Density and mean nearest-neighbour distance for crystals of three elements: calculated values

The table below gives the density and mean nearest-neighbour distance of 11 crystals of three elements, as calculated with PET-OMat-S in UPET 0.3.1. The mean atomic mass is listed for reference. It follows from the formula and is not a result of the calculations.

<table>
<tr><th>crystal</th><th>structure</th><th>density (g/cm³)</th><th>mean nearest-neighbour distance (Å)</th><th>mean atomic mass (u)</th></tr>
<tr><td>ZrCrN2</td><td>P-3m1</td><td>6.54</td><td>2.18</td><td>42.81</td></tr>
<tr><td>Al2BP3</td><td>P3m1</td><td>2.45</td><td>2.18</td><td>26.28</td></tr>
<tr><td>TaNb5N6</td><td>P-6m2</td><td>9.26</td><td>2.22</td><td>60.79</td></tr>
<tr><td>Ti2CoCu</td><td>Pm</td><td>6.59</td><td>2.55</td><td>54.55</td></tr>
<tr><td>HfNbSi4</td><td>F222</td><td>6.88</td><td>2.59</td><td>63.96</td></tr>
<tr><td>Ni3PtGe4</td><td>Cmmm</td><td>9.83</td><td>2.59</td><td>82.71</td></tr>
<tr><td>YGa5Co</td><td>P4/mmm</td><td>6.74</td><td>2.63</td><td>70.92</td></tr>
<tr><td>SrZn2Si2</td><td>P-3m1</td><td>4.10</td><td>2.63</td><td>54.91</td></tr>
<tr><td>NbFeBi</td><td>half-Heusler</td><td>10.51</td><td>2.64</td><td>119.24</td></tr>
<tr><td>Al2CuAg</td><td>Imm2</td><td>6.15</td><td>2.65</td><td>56.34</td></tr>
<tr><td>YTiSi</td><td>P4/nmm</td><td>4.44</td><td>2.79</td><td>54.95</td></tr>
</table>

The mean atomic mass and the density broadly rise together: the crystals with a higher mean atomic mass mostly have a higher density. This does not hold for YGa5Co and TaNb5N6. The mean atomic mass of YGa5Co is higher (70.92 u against 60.79 u), but its density is lower, at 6.74 g/cm³ against 9.26 g/cm³. The lower density of YGa5Co compared with TaNb5N6 is explained by the volume per atom, which is 17.5 Å³ for YGa5Co and 10.9 Å³ for TaNb5N6. Since density is mean atomic mass over volume per atom, this more than makes up for the heavier atoms of YGa5Co. Of all crystals listed, NbFeBi has the highest density, at 10.51 g/cm³, and Al2BP3 the lowest, at 2.45 g/cm³. The mean density is 8.88 g/cm³ among the 3 crystals that contain niobium and 5.86 g/cm³ among the others.